The following table holds the defect formation energy and maximum gap near the Fermi level of 6 point defects in crystals that contain germanium. The values come from calculations in VASP 6.6.1 with PBE.

| crystal | crystal structure | defect | defect formation energy (eV) | max. gap near the Fermi level (eV) |
|---|---|---|---|---|
| Si3Ge3N8 | R-3m | Ge-on-Si antisite (4-fold site), cell of 28 atoms | 1.96 | 1.8 |
| Ge3TeSeS | Cm | Te interstitial, −1.5% biaxial strain in the (11-20) plane, cell of 25 atoms | 2.29 | 0.2 |
| GeSnO4 | Cmmm | O vacancy (next to 2 Ge and 1 Sn), cell of 23 atoms | 3.46 | 1.4 |
| SiGeO4 | C222_1 | Ge-on-Si antisite, cell of 24 atoms | 3.53 | 3.9 |
| CaGe2O5 | P-1 | Ge vacancy (site 3 of 3), cell of 31 atoms | 10.76 | 2.3 |
| Si2GeN4 | P2_1/m | Si vacancy (site 1 of 2), cell of 27 atoms | 11.27 | 2.7 |

The maximum gap near the Fermi level ranges from 0.2 eV for the Te interstitial in Ge3TeSeS to 3.9 eV for the Ge-on-Si antisite in SiGeO4. Crystals with a higher defect formation energy tend to have a larger maximum gap near the Fermi level. The Te interstitial in Ge3TeSeS and the Ge-on-Si antisite in Si3Ge3N8 depart from this tendency. The defect formation energy of the Te interstitial in Ge3TeSeS is higher (2.29 eV against 1.96 eV), but its maximum gap near the Fermi level is smaller (0.2 eV against 1.8 eV). Only neutral defects are considered. Atoms removed or added are exchanged with the pure elements.